The following table covers 14 point defects in crystals that contain cobalt and gives their outward shift of the neighbours, maximum shift of a host atom and defect formation energy as calculated with SevenNet-0 in SevenNet.

```
crystal      crystal structure                                                                     defect  mean outward shift of neighbours (Å)  max. shift of a host atom (Å)  defect formation energy (eV)
Al6Co3NiRu2               Pmmm                                        Ni-on-Ru antisite, cell of 24 atoms                                  0.00                           0.06                          0.16
YScCo4B4                P4/mmm                                               Sc vacancy, cell of 39 atoms                                 -0.02                           0.06                          4.36
Al8CoCuRu2              P4/mmm                       Ru vacancy (next to 8 Al and 2 Co), cell of 23 atoms                                 -0.06                           0.07                          1.85
Ta4Co3                  P6/mmm                                Ta vacancy (15-fold site), cell of 27 atoms                                  0.00                           0.09                          3.19
VCoSi                    I-4m2  V-on-Co antisite, −1% biaxial strain in the (001) plane, cell of 24 atoms                                  0.07                           0.09                          1.86
YGa5Co                  P4/mmm                                Ga vacancy (12-fold site), cell of 27 atoms                                 -0.05                           0.09                          0.69
Co5NiS8                  F-43m                                 Co vacancy (6-fold site), cell of 27 atoms                                  0.04                           0.11                          2.21
NbCo2              cubic Laves                                        Nb-on-Co antisite, cell of 24 atoms                                  0.06                           0.11                          0.44
Mn3Co2Ni7                 P2/m                                 Ni vacancy (site 4 of 5), cell of 23 atoms                                 -0.01                           0.12                          1.09
TiCrCo4                  F-43m                                        Ti-on-Co antisite, cell of 24 atoms                                  0.05                           0.13                         -0.30
Co3PdSi4                    R3          Pd-on-Si antisite (next to 6 Co, 1 Pd and 6 Si), cell of 32 atoms                                  0.03                           0.19                          0.71
ZrCo2              cubic Laves                                        Co-on-Zr antisite, cell of 24 atoms                                 -0.05                           0.24                          0.00
Co2Ni2Si7Ge               Fmm2                                 Si vacancy (site 3 of 5), cell of 23 atoms                                 -0.02                           0.31                          0.92
Al8Co3                    C2/m                                 Al vacancy (site 4 of 4), cell of 32 atoms                                 -0.09                           1.24                         -0.87
```

The V-on-Co antisite in VCoSi has the largest outward shift of the neighbours in the table, at 0.07 Å, and the Al vacancy in Al8Co3 the smallest, at -0.09 Å. The outward shift of the neighbours gives no useful indication of the defect formation energy here. The 3 crystals that contain aluminium have a mean outward shift of the neighbours of -0.05 Å, the others 0.01 Å.